## Calculated minimum direct gaps for crystals of three elements

We calculated the minimum direct gaps of 11 crystals of three elements with PW91, using FLEUR. The results are collected in the table. Structure relaxation had been done in advance, with PBE. The mean atomic mass needed no calculation beyond the formula.

| crystal | structure | mean atomic mass (u) | minimum direct gap (eV) |
|---|---|---|---|
| ScNbO4 | P-4m2 | 33.6 | 2.147 |
| YScO3 | P3m1 | 36.4 | 3.914 |
| Sc3InN4 | R-3m | 38.2 | 1.667 |
| LaAlO3 | cubic perovskite | 42.8 | 3.648 |
| LaLuO3 | cubic perovskite | 72.4 | 1.589 |
| Mg4PI5 | P-62m | 76.3 | 1.373 |
| HfNiSi | half-Heusler | 88.4 | 1.150 |
| Cd2TeS | P-4m2 | 96.1 | 0.415 |
| Pb3SeS2 | P-3m1 | 127.4 | 0.458 |
| Pb2SeS | Pmm2 | 131.4 | 0.465 |
| Pb5Te4S | I4/mmm | 157.8 | 0.495 |

The minimum direct gap ranged from 0.415 eV for Cd2TeS to 3.914 eV for YScO3. There was a general trend in the table for the minimum direct gap to be smaller when the mean atomic mass was higher. Pb5Te4S and Cd2TeS went against the tendency. The mean atomic mass was higher for Pb5Te4S (157.8 u) than for Cd2TeS (96.1 u), while the minimum direct gap of Pb5Te4S (0.495 eV) was larger than that of Cd2TeS (0.415 eV). For the 4 crystals that contain oxygen, the mean minimum direct gap came to 2.825 eV, compared with 0.860 eV for the others.